### Table: longitudinal speed of sound, density and elastic constant C12 for crystals of three elements

The longitudinal speed of sound, density and elastic constant C12 of 13 crystals of three elements follow, all computed in GPAW 26.7.0 with PBEsol.

\begin{tabular}{lrrr}
\hline
crystal & longitudinal speed of sound (km/s) & density (g/cm³) & C12 (GPa) \\
\hline
KInSe2 (I4/mcm) & 3.0 & 4.70 & 12.2 \\
CsPbCl3 (cubic perovskite) & 3.0 & 4.21 & 8.2 \\
Cd3PbTe4 (Pm-3m) & 3.3 & 7.73 & 28.2 \\
Zn2TeS (P-4m2) & 4.4 & 5.19 & 28.8 \\
NaSnN (P6\_3mc) & 4.5 & 5.00 & 38.0 \\
TiOsTe (half-Heusler) & 5.0 & 10.74 & 134.1 \\
AlCuRu (half-Heusler) & 5.0 & 7.18 & 150.4 \\
NaLi5As2 (P3m1) & 5.2 & 2.47 & 18.1 \\
TiRu2W (P4/mmm) & 5.9 & 12.57 & 143.8 \\
CsSbO3 (cubic perovskite) & 5.9 & 7.15 & 69.7 \\
Al2RhOs (Heusler) & 6.1 & 10.81 & 148.7 \\
CdGeN2 (I-42d) & 6.2 & 6.78 & 127.7 \\
TiTaN2 (P-3m1) & 7.6 & 10.49 & 145.7 \\
\hline
\end{tabular}

The highest density belongs to TiRu2W (12.57 g/cm³), the lowest to NaLi5As2 (2.47 g/cm³). As a rule, where the elastic constant C12 is higher, the density is higher too. Not every pair follows the rule. The elastic constant C12 of AlCuRu is higher than that of TiOsTe, 150.4 GPa against 134.1 GPa, yet its density, 7.18 g/cm³, is lower than that of TiOsTe, 10.74 g/cm³. The 3 crystals that contain titanium have a mean density of 11.27 g/cm³, the rest 6.12 g/cm³.